Static permittivity, minimum optical phonon frequency, electronic permittivity and effective electron mass of crystals that contain bromine

The table below lists the static permittivity, minimum optical phonon frequency, electronic permittivity and effective electron mass of 12 crystals that contain bromine, all calculated with PBEsol in Quantum ESPRESSO.

| crystal | static relative permittivity | min. optical phonon at Γ (cm⁻¹) | electronic relative permittivity | electron mass (mₑ) |
|---|---|---|---|---|
| NaAgBr2 (P4/mmm) | 11.30 | 34.82 | 4.70 | 0.2 |
| K2BrCl (P4/mmm) | 9.53 | 49.40 | 2.84 | 0.4 |
| Sr2H2BrCl (P4mm) | 9.41 | 90.45 | 3.89 | 0.5 |
| SrBrF (P4/nmm) | 9.30 | 90.07 | 3.32 | 0.5 |
| Cs2BrCl (Heusler) | 8.65 | 58.74 | 3.08 | 0.3 |
| CaH12Br2O6 (P321) | 7.83 | 63.07 | 2.75 | 0.4 |
| Na4Br3Cl (Pm-3m) | 7.14 | 54.37 | 2.84 | 0.3 |
| K2HBrO (P2_1/m) | 6.33 | 44.24 | 2.59 | 0.4 |
| K2IBr (P4/mmm) | 6.08 | 32.67 | 2.80 | 0.3 |
| Cs3BrCl2 (P-6m2) | 5.98 | 33.83 | 2.59 | 0.4 |
| K2BrCl (C2/m) | 5.30 | 60.68 | 2.52 | 0.4 |
| LiBr (wurtzite) | 4.80 | 42.63 | 2.84 | 0.4 |

The static permittivity and the electronic permittivity tend to rise together: where the static permittivity is higher, the electronic permittivity is usually higher too. K2HBrO and LiBr go against this tendency. K2HBrO has the higher static permittivity (6.33 against 4.80), yet its electronic permittivity is lower: 2.59 against 2.84. Averaging the electronic permittivity over the 4 crystals that contain potassium gives 2.69, compared with 3.25 for the rest. Calculations of this kind do not show whether all of these crystals can actually be made, and some of them exist only on paper.